The following table holds 18 crystals that contain oxygen. For each of them the volume per atom and degree of spin polarisation near the Fermi level were calculated with r2SCAN, and the program used was the unnamed code.

| crystal | structure | volume per atom (Å³) | degree of spin polarisation (%) |
|---|---|---|---|
| FeO | rock salt | 9.7 | 100 |
| AlRuO3 | cubic perovskite | 9.9 | 97 |
| TiAl2BiO6 | R32 | 10.1 | 100 |
| HfTiNbO6 | Imm2 | 10.1 | 100 |
| NiAgO2 | R-3m | 11.3 | 100 |
| SrMn2BiO6 | I4mm | 11.6 | 100 |
| TiFe2BiO6 | R3 | 11.6 | 100 |
| BaFeO3 | cubic perovskite | 12.2 | 81 |
| K2TaRuO6 | Fm-3m | 12.2 | 52 |
| K2HfRuO6 | Fm-3m | 12.7 | 92 |
| SrMnOsO4 | I4mm | 12.8 | 12 |
| Sr2WMoO6 | Fm-3m | 12.8 | 49 |
| SrCuO2 | Cmcm | 13.5 | 69 |
| CdCu2SnO4 | P-3m1 | 14.4 | 65 |
| VPbO2 | R-3m | 14.5 | 86 |
| SrReTeO6 | P312 | 14.8 | 100 |
| FePbO2 | Cmcm | 16.5 | 18 |
| Ba2Fe2Se2Br2O | I4/mmm | 23.5 | 29 |

As a rule of thumb, a larger volume per atom goes with a lower degree of spin polarisation near the Fermi level in this table, with some exceptions. SrReTeO6 and K2TaRuO6 go against the tendency. Although the volume per atom of SrReTeO6 is larger (14.8 Å³ versus 12.2 Å³), its degree of spin polarisation near the Fermi level is higher than that of K2TaRuO6 (100 % versus 52 %). A similar volume per atom does not guarantee a similar degree of spin polarisation near the Fermi level. K2HfRuO6 has 12.7 Å³ and SrMnOsO4 has 12.8 Å³, but their degrees of spin polarisation near the Fermi level are 92 % and 12 %.